### Results for films that contain germanium: work function and mean nearest-neighbour distance

The table lists the work function and mean nearest-neighbour distance of 9 films that contain germanium, calculated with PBEsol in VASP 6.6.1.

| crystal | crystal structure | film | work function (eV) | mean nearest-neighbour distance (Å) |
|---|---|---|---|---|
| GeSnSb2(110) | I-42d | 11.5 Å | 4.160 | 2.82 |
| Ru2SiGe(100) | P2_1 | 9.5 Å | 4.672 | 2.43 |
| Nb3V2W3Si6Ge4(100) | – | 12 Å, V at the surface | 4.077 | 2.62 |
| EuGeN2(11-20) | P3m1 | 3.5 Å | 2.227 | 1.91 |
| FeGe2(101) | I4/mcm | 7.5 Å | 4.501 | 2.42 |
| NiPdSiGe(010) | Pmc2_1 | 17.8 Å | 4.333 | 2.36 |
| TaWSi2Ge2(010) | Amm2 | 7.0 Å | 4.403 | 2.58 |
| CaGe2(11-20) | R-3m | 6.0 Å | 3.486 | 2.64 |
| PdPt4Si2Ge(100) | – | 7 Å, Pd at the surface | 4.928 | 2.37 |

Across these crystals, the work function gives no clear indication of the mean nearest-neighbour distance. Among the crystals, 5 contain silicon. Their mean work function is 4.483 eV, that of the others 3.594 eV.